Here we look at 10 crystals of space group P-3m1. For each one the table gives volume per atom and band gap, calculated with PBE using VASP 6.6.1.

| crystal | volume per atom (Å³) | band gap (eV) |
|---|---|---|
| Mg4Se | 24.3 | 0.0 |
| Sn3Se2 | 27.7 | 0.0 |
| KF | 19.9 | 5.7 |
| Mg2Si3 | 20.0 | 0.0 |
| BaCa2P2 | 31.0 | 1.4 |
| CsSi3 | 27.2 | 0.0 |
| Mg5CdSe6 | 21.4 | 1.1 |
| SnPb2S3 | 26.4 | 0.1 |
| SbH | 31.0 | 1.5 |
| Sc3H2 | 14.4 | 0.0 |

Put the band gap column next to the volume per atom column and no pattern appears. In this set there is no clear link between them. As a rule, a band gap from PBE is smaller than the measured band gap.